Calculated distance to the site's neighbours and substitution energy of point defects in crystals that contain zirconium

What follows is a table of 8 point defects in crystals that contain zirconium with their distance to the site's neighbours and substitution energy, each value calculated with PET-OMat-S+D3(BJ) in UPET 0.3.1.

| crystal | crystal structure | defect | mean distance to neighbours (Å) | substitution energy (eV) |
|---|---|---|---|---|
| ZrSeS | P3m1 | Cl-doped, cell of 27 atoms | 2.6987 | -1.21 |
| Zr4Ru2N | Fd-3m | Ti-doped, cell of 28 atoms | 2.5998 | -0.36 |
| Sr2ZrHfO6 | I4/m | La-doped, cell of 30 atoms | 2.6721 | -0.08 |
| Zr3Si5C8 | P-4 | P-doped, cell of 32 atoms | 1.8610 | 0.80 |
| ZrSn2S6 | – | Sb-doped, sheet, cell of 27 atoms | 2.5967 | 0.85 |
| ZrHfO4 | Pmn2_1 | Ti-doped, cell of 24 atoms | 1.9993 | 1.46 |
| Ba2Zr6BCl17 | I4/m | Se-doped, cell of 26 atoms | 2.5902 | 2.22 |
| ZrTiO4 | I-4m2 | In-doped, cell of 30 atoms | 2.1485 | 5.84 |

The substitution energy tends to move opposite to the distance to the site's neighbours, in the sense that crystals whose distance to the site's neighbours is larger mostly have a lower substitution energy. An example that does not follow the pattern is Se-doped Ba2Zr6BCl17, whose distance to the site's neighbours of 2.5902 Å exceeds the 1.8610 Å of P-doped Zr3Si5C8, while the substitution energy of Se-doped Ba2Zr6BCl17 (2.22 eV) is higher than that of P-doped Zr3Si5C8 (0.80 eV). The substitution energy ranges from -1.21 eV for Cl-doped ZrSeS up to 5.84 eV for In-doped ZrTiO4. Each defect is neutral, and its energy is for atoms exchanged with the pure elements.